Calculations with PBEsol in GPAW supplied the formation energy and volume per atom shown for the 15 crystals of space group C2/m in this table. No calculation lies behind the mean atomic mass, which is determined by the composition given in the formula.

| crystal | mean atomic mass (u) | formation energy (eV/atom) | volume per atom (Å³) |
|---|---|---|---|
| Hf4ZnAu | 163 | -0.3252 | 19.53 |
| BiTeSe | 139 | -0.2044 | 31.21 |
| W2Mo3 | 131 | -0.0055 | 15.46 |
| Ge3SnTe4 | 106 | -0.1358 | 26.89 |
| Ta6C5 | 104 | -0.7068 | 11.83 |
| Ga2Sb2Te3Se3 | 100 | -0.2085 | 26.82 |
| Hf4ZnAl6Ag | 87 | -0.4224 | 16.91 |
| SiSn3Se8 | 85 | -0.1736 | 24.42 |
| Ti2W3Si4 | 84 | -0.2772 | 14.32 |
| WP2 | 82 | -0.4824 | 14.46 |
| SrZrCo4Ge4 | 71 | -0.4669 | 15.36 |
| ZrHfCo4Si4 | 62 | -0.8510 | 13.14 |
| Ti2TaNb2N5 | 53 | -1.4796 | 10.03 |
| YSc3In2P2N4 | 48 | -0.9433 | 14.86 |
| BaCa3O4 | 40 | -2.8196 | 15.49 |

No crystal here exceeds W2Mo3 in formation energy, and none falls below BaCa3O4, whose value of -2.8196 eV/atom compares with -0.0055 eV/atom for W2Mo3. There is a broad tendency for the formation energy to follow the mean atomic mass, so that a higher mean atomic mass mostly comes with a higher formation energy.

Compare Hf4ZnAu with SiSn3Se8. The former has the higher mean atomic mass, 163 u against 85 u, but its formation energy is lower, -0.3252 eV/atom against -0.1736 eV/atom. Ta6C5 and Ti2W3Si4 likewise run against the tendency, since Ta6C5 combines the higher mean atomic mass of the two, 104 u versus 84 u, with a formation energy of -0.7068 eV/atom that is lower than the -0.2772 eV/atom found for Ti2W3Si4. Calculations of this kind do not show whether all of these crystals can actually be made, and some of them exist only on paper.